For 11 crystals of four elements, the band gap and refractive index at 193 nm given below were obtained from r2SCAN calculations performed in VASP 6.6.1. Structural relaxation preceded the calculations and was carried out with PBEsol.

| crystal | structure | band gap (eV) | refractive index at 193 nm |
|---|---|---|---|
| Ge4TeSeS2 | Pm | 0.000 | 1.36 |
| Cu2HgSnTe4 | I-4 | 0.000 | 1.52 |
| ZrZnCu2Se4 | I-42m | 1.024 | 1.64 |
| ZrZnAg2Se4 | I-42m | 1.234 | 1.91 |
| K3NaH4S4 | P1 | 3.476 | 1.97 |
| Cu2HgSnSe4 | I-4 | 0.000 | 2.07 |
| KNa3H4S4 | P1 | 3.547 | 2.15 |
| Cu2HgSnS4 | I-4 | 0.000 | 2.18 |
| Lu2NbVO8 | C2 | 2.979 | 2.30 |
| LaLu2YO6 | Pmn2_1 | 4.999 | 2.65 |
| LaLu4Y3O12 | Pm | 4.988 | 2.71 |

Among the entries, the highest refractive index at 193 nm belongs to LaLu4Y3O12, at 2.71, and the lowest to Ge4TeSeS2, at 1.36. For the majority of entries, a higher refractive index at 193 nm is accompanied by a larger band gap.

Comparing Cu2HgSnS4 with ZrZnAg2Se4 gives a counterexample. The refractive index at 193 nm of Cu2HgSnS4 (2.18) exceeds that of ZrZnAg2Se4 (1.91), while the band gap of Cu2HgSnS4 (0.000 eV) is smaller than that of ZrZnAg2Se4 (1.234 eV). The refractive index at 193 nm decreases monotonically along Cu2HgSnS4 2.18, Cu2HgSnSe4 2.07, Cu2HgSnTe4 1.52, a series in which a single element is replaced by the next one down its group. The 3 crystals that contain lutetium have a mean refractive index at 193 nm of 2.55, the others one of 1.85.